## Volume per atom and formation energy for a set of crystals that contain zinc

We report the volume per atom and formation energy of 7 crystals that contain zinc, calculated at the MACE-MPA-0 level with MACE.

| crystal | volume per atom (Å³) | formation energy (eV/atom) |
|---|---|---|
| MgZnSi2N4 (Pc) | 10.74 | -1.0503 |
| ZnFe5 (Cmmm) | 12.14 | 0.0392 |
| ZnCd3O4 (Cmmm) | 12.79 | -1.1867 |
| TiZnNiCu (P4mm) | 13.44 | -0.2112 |
| Zn2CdSnO4 (P3m1) | 14.84 | -1.2929 |
| BaZnCd2O4 (P4/mmm) | 15.61 | -1.2280 |
| Zn3Pt3As2 (Pmm2) | 15.96 | -0.1807 |

No clear relation between volume per atom and formation energy is apparent in this table. Volumes per atom range from 10.74 Å³ for MgZnSi2N4 to 15.96 Å³ for Zn3Pt3As2.